Calculated static permittivity, lattice parameter a, band gap and electronic permittivity for crystals of space group P-43m that contain tellurium

For this exercise we calculated the static permittivity, lattice parameter a, band gap and electronic permittivity of 10 crystals of space group P-43m that contain tellurium with PBEsol, using VASP 6.6.1, and collected the results in the table.

\begin{tabular}{lrrrr}
\hline
crystal & static relative permittivity & a (Å) & band gap (eV) & electronic relative permittivity \\
\hline
ZnBe3Te4 & 9 & 5.7302 & 1.798 & 7.9 \\
MgBe3Te4 & 9 & 5.8318 & 1.977 & 7.1 \\
TaCu3Te4 & 10 & 5.8656 & 1.044 & 10.0 \\
Mg4TeSe3 & 7 & 6.0615 & 2.016 & 5.0 \\
Li2Zn3Te4 & 11 & 6.1608 & 1.375 & 7.9 \\
Mg3BeTe4 & 8 & 6.2330 & 2.370 & 6.1 \\
Mg3ZnTe4 & 9 & 6.3493 & 1.837 & 6.3 \\
Na3CaYTe4 & 8 & 6.9576 & 2.200 & 5.0 \\
Na5Li3Te4 & 9 & 6.9964 & 2.299 & 4.6 \\
RbK3Na4Te4 & 8 & 7.7733 & 2.000 & 4.0 \\
\hline
\end{tabular}

In most cases, the crystal with the higher electronic permittivity has the smaller lattice parameter a. Compare Mg3ZnTe4 with Mg4TeSe3. Although Mg3ZnTe4 has the higher electronic permittivity of the two (6.3 against 5.0), its lattice parameter a of 6.3493 Å is larger than the 6.0615 Å of Mg4TeSe3.

The lattice parameter a ranges from 5.7302 Å for ZnBe3Te4 to 7.7733 Å for RbK3Na4Te4. Averaged over the 3 crystals that contain sodium, the lattice parameter a is 7.2424 Å. For the remaining crystals the average is 6.0332 Å.